## The minimum direct gap and effective electron mass of crystals that contain scandium

In the following table I have gathered the minimum direct gap and effective electron mass of 15 crystals that contain scandium, which were obtained from PBE calculations carried out in SIESTA. These calculations start from crystal structures which had been relaxed with PBEsol beforehand. The mean atomic mass in the table is not a result of the calculations, since it follows directly from the chemical formula.

| crystal | structure | minimum direct gap (eV) | mean atomic mass (u) | electron mass (mₑ) |
|---|---|---|---|---|
| YScSi2O7 | C2 | 4.96 | 27.5 | 1.880 |
| ScAlN2 | R3m | 3.17 | 25.0 | 1.809 |
| Y2ScAlO6 | I4/m | 3.41 | 34.6 | 0.812 |
| La2ScGaO6 | P4/mmm | 2.92 | 48.8 | 0.630 |
| LaYSc2O6 | P4/mmm | 2.60 | 41.4 | 0.608 |
| Sc5GaN6 | P-6m2 | 1.58 | 31.5 | 0.522 |
| Mg3ScGaO6 | R3m | 2.78 | 25.8 | 0.480 |
| Sr3ScNbO7 | I4mm | 0.61 | 42.7 | 0.426 |
| ScAl2InO6 | R3 | 3.58 | 31.0 | 0.417 |
| Sc2AlInO6 | Cm | 3.04 | 32.8 | 0.395 |
| ScIn2N3 | Cmc2_1 | 1.86 | 52.8 | 0.376 |
| YSc2InN4 | I-4m2 | 0.71 | 43.7 | 0.284 |
| Y6ScInN8 | C2/m | 0.71 | 50.3 | 0.262 |
| ScInCd3O6 | R3m | 0.64 | 53.9 | 0.168 |
| NaScZn4N4 | P2/m | 1.00 | 38.5 | 0.151 |

In most cases, the crystals with a larger effective electron mass are also the ones whose minimum direct gap is larger, so the two properties tend to rise together. An example that breaks the trend is La2ScGaO6, whose effective electron mass of 0.630 mₑ is larger than the 0.417 mₑ of ScAl2InO6, but whose minimum direct gap of 2.92 eV is smaller than the 3.58 eV of ScAl2InO6.